Here we compare 17 point defects in crystals that contain phosphorus in terms of their defect formation energy and maximum gap near the Fermi level. The values were computed with PBE, using Quantum ESPRESSO 7.5.

\begin{tabular}{lrrrr}
\hline
crystal & crystal structure & defect & defect formation energy (eV) & max. gap near the Fermi level (eV) \\
\hline
Al2AsP & R3m & P-on-As antisite, cell of 64 atoms & -0.304 & 1.4 \\
GaAlP2 & P-4m2 & Al-on-Ga antisite, cell of 32 atoms & -0.420 & 1.7 \\
Al5GaP6 & Cm & Ga-on-Al antisite (site 1 of 5), cell of 36 atoms & 0.437 & 1.8 \\
Al6Sb2As3P & Cm & As vacancy (site 3 of 3), cell of 35 atoms & 3.986 & 0.2 \\
Ga2AsP & P-4m2 & H interstitial, cell of 33 atoms & 1.734 & 0.8 \\
GaP & wurtzite & P-on-Ga antisite, cell of 36 atoms & 3.460 & 0.3 \\
AlInP2 & R3m & P-on-Al antisite, cell of 28 atoms & 2.768 & 0.8 \\
AlGa3P4 & Pmm2 & Al-on-Ga antisite (site 2 of 2), cell of 32 atoms & -0.399 & 1.6 \\
GaInAsP & R3m & P-on-Ga antisite, cell of 28 atoms & 2.214 & 0.2 \\
Al4GaP5 & R3m & P-on-Al antisite (site 2 of 4), cell of 30 atoms & 3.042 & 0.7 \\
Al3As2P & Cm & As vacancy (site 3 of 4), cell of 35 atoms & 3.967 & 0.6 \\
Al3Ga2As2P3 & Cm & P-on-Ga antisite (next to 3 As and 1 P), cell of 30 atoms & 2.445 & 0.8 \\
KInP2S7 & C2 & S vacancy (site 2 of 4), cell of 32 atoms & 0.904 & 1.8 \\
K4Na2Al2As3P & Cm & As-on-Al antisite, cell of 24 atoms & 1.734 & 0.7 \\
In2AsP & R3m & P vacancy, cell of 27 atoms & 2.453 & 0.5 \\
AlB4P5 & Cm & B vacancy (site 3 of 4), cell of 29 atoms & 3.150 & 0.6 \\
B2PN & R3m & B vacancy (next to 1 N), cell of 27 atoms & 1.075 & 0.6 \\
\hline
\end{tabular}

- On the whole, the maximum gap near the Fermi level is smaller in crystals whose defect formation energy is higher, although not in every case.
- A counterexample is provided by the P-on-Al antisite in AlInP2 and the B vacancy in B2PN. With a defect formation energy of 2.768 eV, the P-on-Al antisite in AlInP2 lies above the B vacancy in B2PN at 1.075 eV, but its maximum gap near the Fermi level, at 0.8 eV, is larger than the 0.6 eV found for the B vacancy in B2PN.
- Likewise, the As vacancy in Al3As2P and the P-on-Ga antisite in GaInAsP do not follow the general pattern: the defect formation energy is higher for the As vacancy in Al3As2P (3.967 eV) than for the P-on-Ga antisite in GaInAsP (2.214 eV), while the maximum gap near the Fermi level is larger for the As vacancy in Al3As2P (0.6 eV) than for the P-on-Ga antisite in GaInAsP (0.2 eV).